Below you will find 13 bismuth-doped crystals that contain selenium. Their distance to the site's neighbours, change in volume per atom and substitution energy were computed with PBE in VASP 6.6.1.

| crystal | crystal structure | defect | mean distance to neighbours (Å) | change in volume (%) | substitution energy (eV) |
|---|---|---|---|---|---|
| IrTeSe | R3 | Bi-doped, cell of 24 atoms | 2.759 | 0.5 | 0.0 |
| PtTeSe | P3m1 | Bi-doped, cell of 27 atoms | 2.791 | 4.0 | 0.2 |
| Sb4Te3Se3 | P-1 | Bi-doped, cell of 30 atoms | 3.041 | 0.3 | 0.6 |
| Sn2Pb3SeS4 | Cm | Bi-doped, cell of 30 atoms | 2.935 | 0.2 | 0.7 |
| Cu2ZnSnSe4 | I-42m | Bi-doped, cell of 32 atoms | 2.787 | 1.1 | 0.8 |
| Ag2Se | P2_12_12_1 | Bi-doped, cell of 24 atoms | 3.019 | 5.2 | 0.8 |
| Ag4SeS | Amm2 | Bi-doped, cell of 24 atoms | 2.929 | 2.1 | 1.3 |
| ZnHgTeSe | Pmm2 | Bi-doped, cell of 32 atoms | 2.785 | 0.4 | 1.4 |
| Ga2CdSe4 | I-4 | Bi-doped, cell of 35 atoms | 2.885 | 3.1 | 2.0 |
| Cd3SeS2 | C2 | Bi-doped, cell of 24 atoms | 3.228 | 2.9 | 2.2 |
| Cd4Hg2Se5S | P3m1 | Bi-doped, cell of 36 atoms | 2.888 | 1.6 | 2.4 |
| Mg2Cd2Te3Se | Amm2 | Bi-doped, cell of 32 atoms | 2.914 | 1.7 | 2.5 |
| Mg4Te2SeS | Pm | Bi-doped, cell of 32 atoms | 2.885 | 2.0 | 3.2 |

Bi-doped Mg4Te2SeS comes out on top in substitution energy, at 3.2 eV, while Bi-doped IrTeSe sits at the bottom with 0.0 eV. In this table there is no clear relation between change in volume per atom and substitution energy. The 4 crystals that contain cadmium have a mean substitution energy of 2.3 eV. For the others the mean is 1.0 eV.